For this part of the report, 7 crystals that contain silicon were calculated with GFN1-xTB in tblite 0.8.0, and their density of states near the Fermi level and mean nearest-neighbour distance are given in the table. The mean atomic mass was not calculated in the runs. It was worked out from the chemical formula.

```
crystal	DOS within 0.2 eV of the Fermi level (states/eV per atom)	mean atomic mass (u)	mean nearest-neighbour distance (Å)
TiSi3C4 (Pmm2)	0.5	22.5	1.77
Si4GeSnC4 (Imm2)	0.2	35.2	2.00
Si3Ge2PbC2 (R3m)	0.2	57.6	2.15
Si5Ge3C2 (I-4m2)	0.1	38.2	2.19
TaSi3Ge4 (P-43m)	0.7	69.5	2.45
Si5Ge2Sn (P3m1)	0.1	50.5	2.45
Si3Ge4Pb (P3m1)	0.1	72.7	2.49
```

The largest mean nearest-neighbour distance in the table was found for Si3Ge4Pb, at 2.49 Å, while the smallest mean nearest-neighbour distance was that of TiSi3C4, at 1.77 Å. I found that a larger mean nearest-neighbour distance usually went together with a higher mean atomic mass. Si5Ge3C2 and Si3Ge2PbC2 went against this. With 2.19 Å, Si5Ge3C2 had a larger mean nearest-neighbour distance than Si3Ge2PbC2, which had 2.15 Å. Even so, the mean atomic mass of Si5Ge3C2, 38.2 u, was lower than that of Si3Ge2PbC2, 57.6 u.